# Films with (11-20) faces that contain arsenic: band gap, work function and surface energy

The table lists band gap, work function and surface energy for 8 films with (11-20) faces that contain arsenic, calculated with PBEsol in GPAW 26.7.0.

```json
[
  {"crystal": "Co2AsI(11-20)", "crystal structure": "P-6m2", "film": "7.2 Å", "band gap (eV)": 0.000, "work function (eV)": 4.48, "surface energy (J/m²)": 0.59},
  {"crystal": "AlAs(11-20)", "crystal structure": "NiAs type", "film": "5.6 Å", "band gap (eV)": 0.000, "work function (eV)": 5.20, "surface energy (J/m²)": 0.94},
  {"crystal": "B2SbAs(11-20)", "crystal structure": "R3m", "film": "5.3 Å", "band gap (eV)": 0.000, "work function (eV)": 5.38, "surface energy (J/m²)": 1.39},
  {"crystal": "TiAs(11-20)", "crystal structure": "P6_3/mmc", "film": "7.2 Å", "band gap (eV)": 0.000, "work function (eV)": 4.41, "surface energy (J/m²)": 1.57},
  {"crystal": "GaAl3As4(11-20)", "crystal structure": "P-3m1", "film": "7.5 Å", "band gap (eV)": 0.000, "work function (eV)": 5.41, "surface energy (J/m²)": 0.53},
  {"crystal": "NbMoAs2(11-20)", "crystal structure": "P-6m2", "film": "6.3 Å", "band gap (eV)": 0.000, "work function (eV)": 4.23, "surface energy (J/m²)": 1.22},
  {"crystal": "SrAl2GaAs(11-20)", "crystal structure": "P3m1", "film": "6.4 Å", "band gap (eV)": 0.000, "work function (eV)": 3.77, "surface energy (J/m²)": 0.72},
  {"crystal": "Cu2AsBr(11-20)", "crystal structure": "P3m1", "film": "3.5 Å", "band gap (eV)": 0.000, "work function (eV)": 4.92, "surface energy (J/m²)": 0.30}
]
```

Of all entries, TiAs(11-20) has the highest surface energy, 1.57 J/m², and Cu2AsBr(11-20) the lowest, 0.30 J/m². In this set of crystals, surface energy shows no clear dependence on work function. The work function is almost equal for B2SbAs(11-20) (5.38 eV) and GaAl3As4(11-20) (5.41 eV). The surface energy, however, differs clearly: 1.39 J/m² against 0.53 J/m².